### The Debye temperature, lattice parameter a, density and minimum direct gap of crystals of space group Fd-3m that contain oxygen

For this comparison I took 10 crystals of space group Fd-3m that contain oxygen and calculated their Debye temperature, lattice parameter a, density and minimum direct gap with PBEsol, using the unnamed plane-wave code.

```
crystal	elastic Debye temperature (K)	a (Å)	density (g/cm³)	minimum direct gap (eV)
Si2Sb2O7	608	9.732	5.9	2.53
Sn2As2O7	506	10.229	6.2	2.36
Co3O4	580	7.975	6.3	0.19
Sn2Sb2O7	466	10.516	6.8	2.26
Lu2Ti2O7	557	9.963	7.5	2.63
Lu2Zr2O7	492	10.348	7.7	2.26
Hf2Sb2O7	433	10.536	8.1	2.16
Lu2Ge2O7	571	9.817	8.5	3.64
Lu2Sn2O7	487	10.290	8.5	2.71
Lu2Hf2O7	449	10.325	9.9	2.48
```

Crystals with a larger lattice parameter a mostly turn out to have a lower Debye temperature. Si2Sb2O7 and Co3O4 break the pattern. With 9.732 Å, Si2Sb2O7 has the larger lattice parameter a (against 7.975 Å for Co3O4), while its Debye temperature of 608 K is higher than the 580 K of Co3O4.